## Ionisation energy, surface energy and band gap of films that contain germanium

The ionisation energy, surface energy and band gap in this table were calculated for 6 films that contain germanium with PBEsol. The calculations were run in GPAW 26.7.0 with local orbitals.

| crystal | crystal structure | film | ionisation energy (eV) | surface energy (J/m²) | band gap (eV) |
|---|---|---|---|---|---|
| SiGeO4(010) | Pc | 7.1 Å | 7.7 | 1.568 | 3.286 |
| ZrGeO4(100) | C2/m | 16.9 Å | 6.7 | 0.685 | 3.202 |
| GeSnSeS(11-20) | R3m | 8.0 Å | 4.6 | 0.390 | 0.756 |
| Ge2BiSbTe5(010) | Cm | 6.0 Å | 4.4 | 0.199 | 0.631 |
| GeSe2(110) | Pa-3 | 9.6 Å | 4.4 | 0.366 | 0.503 |
| GeSnTe2(010) | Cm | 6.4 Å | 4.5 | 0.517 | 0.408 |

Taken as a whole, the table shows a tendency for the band gap to be larger in crystals whose ionisation energy is higher. Not every pair follows the pattern. For GeSnTe2(010) and Ge2BiSbTe5(010), the ionisation energies are 4.5 eV and 4.4 eV, so GeSnTe2(010) has the higher ionisation energy, yet the band gaps are 0.408 eV and 0.631 eV, and the band gap of GeSnTe2(010) is the smaller one.